# Properties of crystals of space group Immm that contain nitrogen: band gaps

The table below lists the band gaps of 6 crystals of space group Immm that contain nitrogen, calculated with optB88-vdW in CP2K. The geometries come from an earlier relaxation with PBEsol. The mean atomic mass is not a calculated result but follows directly from the chemical formula.

| crystal | band gap (eV) | mean atomic mass (u) |
|---|---|---|
| Sc3Al2N5 | 0.64 | 25.89 |
| Ti2Nb3CN4 | 0.00 | 44.25 |
| Ti3CN2 | 0.00 | 30.60 |
| Sc2InN3 | 1.15 | 41.13 |
| Sc3In2N5 | 1.16 | 43.45 |
| Y4InN5 | 0.78 | 54.05 |

Ti2Nb3CN4 and Sc3In2N5 have nearly the same mean atomic mass (44.25 u and 43.45 u), but their band gap differs clearly: 0.00 eV against 1.16 eV. The mean atomic mass and the band gap of these crystals show no evident connection.